The 12 crystals that contain aluminium in the table are listed with their effective hole mass and band gap. These were obtained from calculations with vdW-DF-cx in SIESTA. The geometries come from an earlier relaxation with PBE. The column of mean atomic mass is derived from the formula and is not a result of the calculations.

| crystal | structure | hole mass (mₑ) | band gap (eV) | mean atomic mass (u) |
|---|---|---|---|---|
| AlB5N6 | P31m | 0.75 | 5.2 | 13.8 |
| Ga3AlN4 | Pc | 0.47 | 2.3 | 36.5 |
| AlGa2N3 | Cc | 0.47 | 2.4 | 34.7 |
| AlGa5N6 | P31m | 0.44 | 2.1 | 38.3 |
| ScAlN2 | C2/m | 0.43 | 0.7 | 25.0 |
| Sc5AlN6 | P31m | 0.38 | 0.7 | 28.0 |
| Al7SbAs3P3 | P1 | 0.34 | 1.4 | 44.9 |
| Al7Sb2As2P3 | P1 | 0.32 | 1.3 | 48.2 |
| Al7Sb3AsP3 | P1 | 0.31 | 1.2 | 51.6 |
| Al7Sb4P3 | C2 | 0.29 | 1.2 | 54.9 |
| Al4SbAs2P | Amm2 | 0.23 | 0.7 | 51.3 |
| Al4InSb5 | Imm2 | 0.14 | 0.9 | 83.2 |

Mean band gap: 1.1 eV for the 6 crystals that contain antimony, 2.2 eV for the rest. In most cases, a crystal whose band gap is larger also has a larger effective hole mass. An exception: Al7Sb3AsP3, with a larger band gap than ScAlN2 (1.2 eV against 0.7 eV), has an effective hole mass of 0.31 mₑ, which is smaller than the 0.43 mₑ of ScAlN2.